The minimum direct gaps of 10 crystals of three elements, calculated at the PBE+D2 level with Quantum ESPRESSO, are listed in the table. The geometries used here were obtained from an earlier relaxation with PBEsol. The values of the mean atomic mass are derived from the composition alone and are not results of the calculations.

| crystal | mean atomic mass (u) | minimum direct gap (eV) |
|---|---|---|
| NaNO2 (Imm2) | 17 | 2.65 |
| MgZnO2 (R-3m) | 30 | 3.01 |
| Cd4SeS3 (P3m1) | 78 | 0.82 |
| MgTiO3 (R-3) | 24 | 3.66 |
| Ga4AsP3 (P-43m) | 56 | 1.28 |
| LiSbS2 (R-3m) | 48 | 0.98 |
| GaAlN2 (R3m) | 31 | 2.59 |
| InAlN2 (P3m1) | 42 | 1.02 |
| ScGaN2 (R-3m) | 36 | 2.90 |
| MgZn5S6 (Pmm2) | 45 | 2.34 |

Crystals with a higher mean atomic mass tend to show a smaller minimum direct gap. This tendency is not followed by MgZnO2 and NaNO2. Although the mean atomic mass of MgZnO2 is higher (30 u against 17 u), its minimum direct gap of 3.01 eV is larger than the 2.65 eV of NaNO2. With 3.66 eV, the minimum direct gap of MgTiO3 is the largest in the set. The smallest minimum direct gap, 0.82 eV, is calculated for Cd4SeS3. The 3 crystals that contain oxygen show a mean minimum direct gap of 3.11 eV, compared with 1.70 eV for the remaining ones.